The table below lists the formation energy and band gap of 9 crystals of space group Ama2 that contain gallium, all calculated with PBE in Quantum ESPRESSO 7.5.

```
crystal     formation energy (eV/atom)  band gap (eV)
NbV2Ga                         -0.1474            0.0
GaInAg2Te4                     -0.2312            0.0
AlGaIn2N4                      -0.3614            0.8
GaInAg2Se4                     -0.3731            0.0
GaInAg2S4                      -0.4008            0.0
ZnGa2S4                        -0.7208            1.4
Al2GaInN4                      -0.7479            1.9
Al2GaBN4                       -0.9281            3.0
Ga2PbO4                        -1.6495            3.5
```

Taken across the table, the crystals with the larger band gap mostly show the lower formation energy. AlGaIn2N4 goes against this: its band gap is larger than that of GaInAg2S4 (0.8 eV against 0.0 eV), yet its formation energy is higher (-0.3614 eV/atom against -0.4008 eV/atom).